Values of volume per atom, density and band gap for a set of crystals that contain fluorine

Using Quantum ESPRESSO 7.5 at the PBE level, we have calculated the volume per atom, density and band gap of 11 crystals that contain fluorine. The results are collected in the table below. The mean atomic mass is listed for reference. It was not computed. It is fixed by the formula.

| crystal | volume per atom (Å³) | mean atomic mass (u) | density (g/cm³) | band gap (eV) |
|---|---|---|---|---|
| LuF3 (P-3m1) | 13.57 | 58 | 7.1 | 7.5 |
| Li2TiF6 (P4_2/mnm) | 11.19 | 20 | 2.9 | 4.5 |
| Ba3Mg2ZnB3O9F3 (R3) | 14.00 | 36 | 4.3 | 4.0 |
| CdPbF4 (P4/mmm) | 15.72 | 66 | 7.0 | 2.9 |
| Cd3PbF8 (Pm-3m) | 14.73 | 58 | 6.5 | 2.7 |
| ZnHF (half-Heusler) | 10.15 | 28 | 4.7 | 2.0 |
| Cs3SF (Pm-3m) | 37.34 | 90 | 4.0 | 2.0 |
| ZnHgF4 (I4_1/amd) | 12.93 | 57 | 7.3 | 1.5 |
| LiAgF2 (I-42d) | 13.92 | 38 | 4.6 | 1.3 |
| GaH2F (P4/mmm) | 11.74 | 23 | 3.2 | 0.0 |
| CuPbPF (P4/mmm) | 19.61 | 80 | 6.8 | 0.0 |

Look at the volume per atom and band gap columns side by side. No clear trend appears in this set.